Mean nearest-neighbour distance and maximum atomic spin moment for a set of crystals of four elements

Listed below are the calculated mean nearest-neighbour distance and maximum atomic spin moment of 11 crystals of four elements. The calculations were done with optB86b-vdW in VASP. The mean atomic mass is given for reference. It depends only on the formula and was not computed.

```
crystal             mean nearest-neighbour distance (Å)  mean atomic mass (u)  max. spin moment of an atom (μB)
Ba2RuBO6 (Fm-3m)                                 2.0160                 48.25                             1.290
Ba2AlRuO6 (Fm-3m)                                2.1277                 49.87                             1.706
KMnCu3S4 (P-43m)                                 2.3163                 45.88                             2.661
KVCu3S4 (P-43m)                                  2.3321                 45.44                             0.928
MnFeNi2Ge2 (P-6m2)                               2.4103                 62.24                             2.777
MnFeNi2Ge2 (P-3m1)                               2.4205                 62.24                             2.950
NbFeSe2S2 (P-6m2)                                2.4404                 61.80                             1.561
Mn3GaCo3Sn (P4mm)                                2.4792                 66.26                             2.669
ZnCrFeNi (P4mm)                                  2.4905                 57.98                             2.663
NbFeTe2Se2 (P-6m2)                               2.6185                 93.65                             1.709
FeNiPdPt (Pmmm)                                  2.6380                104.01                             3.118
```

Looking down the table, one sees that the maximum atomic spin moment mostly follows the mean atomic mass: crystals with a higher mean atomic mass usually have a larger maximum atomic spin moment. NbFeSe2S2 is an exception to this trend: its mean atomic mass is higher than that of KMnCu3S4 (61.80 u against 45.88 u), yet its maximum atomic spin moment is smaller (1.561 μB against 2.661 μB). The calculations do not establish that every crystal listed can be made, and some of them exist only on paper.